For 8 crystals that contain antimony, the Young's modulus, longitudinal speed of sound and elastic constant C11 were computed with PBE using the unnamed code, and the results are collected in the following table.

```
crystal               Young's modulus (GPa)  longitudinal speed of sound (km/s)  C11 (GPa)
Ba2GaSbO6 (P4/mmm)                    207.5                                5.92     248.80
YNiSb (half-Heusler)                  138.8                                4.87     185.01
Ga7Sb3AsP3 (R3)                        94.8                                4.74     115.45
Al2SbAs (P3m1)                         81.3                                5.05     102.57
Al2GaInSb4 (P-4m2)                     65.5                                4.09      84.16
Al3GaIn2Sb6 (P3m1)                     60.7                                3.96      77.80
GaIn2Sb2N (P3m1)                       51.7                                3.60      70.15
In3Sb2As (P3m1)                        51.0                                3.51      68.95
```

Without exception, the order of the crystals by Young's modulus is identical to their order by elastic constant C11. The Young's moduli range from 51.0 GPa for In3Sb2As to 207.5 GPa for Ba2GaSbO6.